What you see in the table are the mean nearest-neighbour distance, density of states near the Fermi level and density of 11 crystals of space group P3m1, calculated with LDA using SIESTA 5.4.2. We didn't compute the mean atomic mass. It is set by the formula of each crystal.

| crystal | mean nearest-neighbour distance (Å) | mean atomic mass (u) | DOS within 0.2 eV of the Fermi level (states/eV per atom) | density (g/cm³) |
|---|---|---|---|---|
| Si5C | 2.1178 | 25.4 | 0.12 | 2.57 |
| Ge3Sn | 2.5082 | 84.1 | 0.07 | 5.48 |
| GaInSbAs | 2.5990 | 95.3 | 0.10 | 5.62 |
| BaCd2SbP | 2.7980 | 103.0 | 0.03 | 6.37 |
| NbReTeS3 | 2.4732 | 83.8 | 0.62 | 7.49 |
| Ge2PbC3 | 1.8982 | 64.7 | 0.14 | 7.59 |
| NbRuN2 | 1.9631 | 55.5 | 0.40 | 7.62 |
| TaReSeS3 | 2.4299 | 90.4 | 0.76 | 8.42 |
| HfNbSi | 2.5438 | 99.8 | 0.59 | 9.18 |
| CoNiRu2 | 2.4592 | 79.9 | 1.23 | 11.26 |
| Co2RhRu | 2.4473 | 80.5 | 1.07 | 11.35 |

The density of states near the Fermi level spans from 0.03 states/eV per atom for BaCd2SbP up to 1.23 states/eV per atom for CoNiRu2. Roughly speaking, the crystals that have the higher density are also the ones with the higher density of states near the Fermi level, though there are exceptions. Not every pair fits. For BaCd2SbP the density is 6.37 g/cm³ and for Si5C it is 2.57 g/cm³, so BaCd2SbP is ahead there. Its density of states near the Fermi level, however, is lower: 0.03 states/eV per atom for BaCd2SbP, 0.12 states/eV per atom for Si5C. A quick split helps here: the 3 crystals that contain ruthenium come to 0.90 states/eV per atom in mean density of states near the Fermi level, the others to 0.30 states/eV per atom.